Calculated effective hole mass and mean nearest-neighbour distance of crystals of three elements

We look at 14 crystals of three elements. The table gives their effective hole mass and mean nearest-neighbour distance. The values were calculated in VASP with rev-vdW-DF2. The mean atomic mass was worked out from the formula. It is not a result of the calculations.

```json
[
  {"crystal": "Si3GeO8", "structure": "I-42m", "hole mass (mₑ)": 2.635, "mean atomic mass (u)": 24, "mean nearest-neighbour distance (Å)": 1.667},
  {"crystal": "PdBrCl", "structure": "Cc", "hole mass (mₑ)": 1.818, "mean atomic mass (u)": 74, "mean nearest-neighbour distance (Å)": 2.373},
  {"crystal": "MoH3F3", "structure": "R3m", "hole mass (mₑ)": 1.484, "mean atomic mass (u)": 22, "mean nearest-neighbour distance (Å)": 1.808},
  {"crystal": "MgGe2O3", "structure": "P4mm", "hole mass (mₑ)": 1.319, "mean atomic mass (u)": 36, "mean nearest-neighbour distance (Å)": 2.024},
  {"crystal": "CdSn3O4", "structure": "C2/m", "hole mass (mₑ)": 1.057, "mean atomic mass (u)": 67, "mean nearest-neighbour distance (Å)": 2.204},
  {"crystal": "W2Se3S", "structure": "P3m1", "hole mass (mₑ)": 0.851, "mean atomic mass (u)": 106, "mean nearest-neighbour distance (Å)": 2.504},
  {"crystal": "Sn4Se5S3", "structure": "Cm", "hole mass (mₑ)": 0.823, "mean atomic mass (u)": 80, "mean nearest-neighbour distance (Å)": 2.667},
  {"crystal": "WSeS", "structure": "P-3m1", "hole mass (mₑ)": 0.821, "mean atomic mass (u)": 98, "mean nearest-neighbour distance (Å)": 2.460},
  {"crystal": "ZrHf4S10", "structure": "C2/m", "hole mass (mₑ)": 0.708, "mean atomic mass (u)": 75, "mean nearest-neighbour distance (Å)": 2.543},
  {"crystal": "GeSnO2", "structure": "Pmn2_1", "hole mass (mₑ)": 0.647, "mean atomic mass (u)": 56, "mean nearest-neighbour distance (Å)": 2.020},
  {"crystal": "InB2N3", "structure": "Cmcm", "hole mass (mₑ)": 0.552, "mean atomic mass (u)": 30, "mean nearest-neighbour distance (Å)": 1.543},
  {"crystal": "BePbS2", "structure": "P3m1", "hole mass (mₑ)": 0.537, "mean atomic mass (u)": 70, "mean nearest-neighbour distance (Å)": 2.350},
  {"crystal": "Ga3In5S8", "structure": "Cm", "hole mass (mₑ)": 0.273, "mean atomic mass (u)": 65, "mean nearest-neighbour distance (Å)": 2.427},
  {"crystal": "Ga2TeSe", "structure": "P3m1", "hole mass (mₑ)": 0.193, "mean atomic mass (u)": 87, "mean nearest-neighbour distance (Å)": 2.523}
]
```

The mean nearest-neighbour distance ranges from 1.543 Å for InB2N3 to 2.667 Å for Sn4Se5S3. There is a trend. A larger mean nearest-neighbour distance tends to go with a higher mean atomic mass. The trend fails for Sn4Se5S3 and W2Se3S. Their mean nearest-neighbour distance values are 2.667 Å and 2.504 Å. Their mean atomic mass values are 80 u and 106 u. The mean atomic mass of Sn4Se5S3 is lower, although its mean nearest-neighbour distance is larger. The tendency fails for ZrHf4S10 and WSeS too. For ZrHf4S10, the mean nearest-neighbour distance is 2.543 Å. For WSeS, it is 2.460 Å. So ZrHf4S10 has the larger mean nearest-neighbour distance. But the mean atomic mass of ZrHf4S10 is 75 u, and that of WSeS is 98 u. The mean atomic mass of ZrHf4S10 is therefore lower.